Calculated minimum direct gap and effective electron mass of crystals that contain phosphorus

Calculations with optB86b-vdW in VASP provide the minimum direct gap and effective electron mass of the 6 crystals that contain phosphorus shown in the table below. These calculations start from structures that had already been relaxed with PBEsol. The mean atomic mass given in the table is not a result of the calculations but follows directly from the formula.

```
crystal,minimum direct gap (eV),electron mass (mₑ),mean atomic mass (u)
Ca3BPO3 (P6_3/mmc),2.58,0.32,26
Li9P2N (R-3m),1.49,0.38,12
Al2BP3 (I-4m2),1.02,0.34,26
AlGa2In3P6 (P31m),1.00,0.13,58
Cs4PCl (P-6m2),0.58,0.27,100
K4PCl (P-6m2),0.54,0.18,37
```

Li9P2N stands at the upper end of the range, with an effective electron mass of 0.38 mₑ, and AlGa2In3P6 at the lower end, with 0.13 mₑ. The mean atomic mass and the effective electron mass move in opposite directions in most cases, though not in every pair of crystals. One departure concerns Cs4PCl and AlGa2In3P6. With a mean atomic mass of 100 u, Cs4PCl exceeds AlGa2In3P6 (58 u), while its effective electron mass, at 0.27 mₑ, is larger than that of AlGa2In3P6, at 0.13 mₑ.